**Calculated density of states near the Fermi level and work function of films that contain ruthenium**

For 10 films that contain ruthenium, the table lists density of states near the Fermi level and work function as calculated at the PBE level in CP2K 2026.2. Structural relaxation was done separately, with PBEsol, before these runs.

| crystal | crystal structure | film | DOS within 0.2 eV of the Fermi level (states/eV per atom) | work function (eV) |
|---|---|---|---|---|
| LaRu2As2(100) | I4/mmm | 4.2 Å | 0.94 | 3.62 |
| ScRu(110) | CsCl type | 9.0 Å | 0.96 | 4.07 |
| RuO2(001) | rutile | 4.6 Å | 0.66 | 4.34 |
| CoNi2RuSi4(010) | – | 12 Å, Ru at the surface | 0.38 | 4.37 |
| IrRuGe2(010) | Pmn2_1 | 17.6 Å | 0.48 | 4.77 |
| AlRu(110) | CsCl type | 12.6 Å | 0.92 | 4.88 |
| Al2NiRu(110) | – | 10 Å, Al at the surface | 0.56 | 4.94 |
| CoNiCuRu(100) | I-4m2 | 5.3 Å | 1.81 | 4.97 |
| Ru2P(010) | Pnma | 7.7 Å | 1.10 | 5.00 |
| RuWO4(100) | Cmmm | 10.1 Å | 0.59 | 5.54 |

The work function ranges from 3.62 eV for LaRu2As2(100) to 5.54 eV for RuWO4(100). I see no clear relation between work function and density of states near the Fermi level in this table. With work function values of 4.97 eV and 5.00 eV, CoNiCuRu(100) and Ru2P(010) are almost equal in this respect, yet their density of states near the Fermi level differs clearly: 1.81 states/eV per atom against 1.10 states/eV per atom.